Listed below are the minimum direct gaps of 11 crystals of two elements, as calculated using r2SCAN+D3(BJ) and the GPAW 26.7.0 code. These calculations were performed on structures relaxed earlier with PBEsol. The mean atomic mass listed in the table follows from the composition and requires no calculation.

```
crystal,mean atomic mass (u),minimum direct gap (eV)
SiGe3 (P-4m2),61,0.9
In2Te5 (I4/m),124,1.1
Cs2S3 (Cmc2_1),72,1.7
AlSb (zinc blende),74,2.1
Ga2O3 (R-3c),37,3.6
CsCl (rock salt),84,5.7
RbCl (rock salt),60,5.7
KCl (rock salt),37,6.0
NaCl (rock salt),29,6.0
Al2O3 (R-3c),20,7.1
SrF2 (fluorite),42,7.8
```

The minimum direct gap is largest for SrF2 (7.8 eV) and smallest for SiGe3 (0.9 eV). For most of the crystals, a higher mean atomic mass goes together with a smaller minimum direct gap. Not all crystals follow this pattern. The mean atomic mass is higher for CsCl (84 u) than for SiGe3 (61 u), whereas the minimum direct gap of CsCl (5.7 eV) is larger than that of SiGe3 (0.9 eV). For SiGe3 and RbCl, the mean atomic mass is almost equal (61 u and 60 u), but the minimum direct gap is 0.9 eV and 5.7 eV, respectively.